Results for crystals of space group I4/mmm: density of states near the Fermi level, Fermi velocity and elastic constant C11

Below are 15 crystals of space group I4/mmm. For each, the density of states near the Fermi level, Fermi velocity and elastic constant C11 were calculated with r2SCAN, using VASP.

| crystal | DOS within 0.2 eV of the Fermi level (states/eV per atom) | mean Fermi velocity (×10⁵ m/s) | C11 (GPa) |
|---|---|---|---|
| V2Ga | 0.847 | 2.89 | 255.66 |
| V2Al | 0.838 | 2.99 | 253.75 |
| Cr2Ga | 0.772 | 3.06 | 368.86 |
| Cr2Al | 0.771 | 3.06 | 383.12 |
| V2Sn | 0.639 | 3.36 | 238.76 |
| V2In | 0.636 | 3.80 | 248.68 |
| Si | 0.371 | 18.58 | 153.70 |
| SrSi2 | 0.370 | 5.07 | 47.58 |
| InAu2 | 0.311 | 12.01 | 101.38 |
| Cd | 0.299 | 14.44 | 50.26 |
| Au2Sn | 0.284 | 11.21 | 100.05 |
| Au | 0.268 | 14.59 | 141.03 |
| AlCu2 | 0.216 | 11.07 | 164.95 |
| HfH2 | 0.164 | 5.27 | 252.00 |
| TaAl3 | 0.134 | 3.38 | 271.64 |

- The Fermi velocity and the elastic constant C11 tend to move in opposite directions. Where the Fermi velocity is higher, the elastic constant C11 is mostly lower.
- Compare Si and SrSi2. The Fermi velocity of Si is higher, at 18.58 ×10⁵ m/s against 5.07 ×10⁵ m/s. Yet its elastic constant C11 is higher: 153.70 GPa against 47.58 GPa.
- Consider the 3 crystals that contain gold. Their mean elastic constant C11 is 114.15 GPa. The remaining crystals average 224.08 GPa.
- Going down the group in the series V2Al 253.75 GPa, V2Ga 255.66 GPa, V2In 248.68 GPa, the elastic constant C11 changes direction along the way.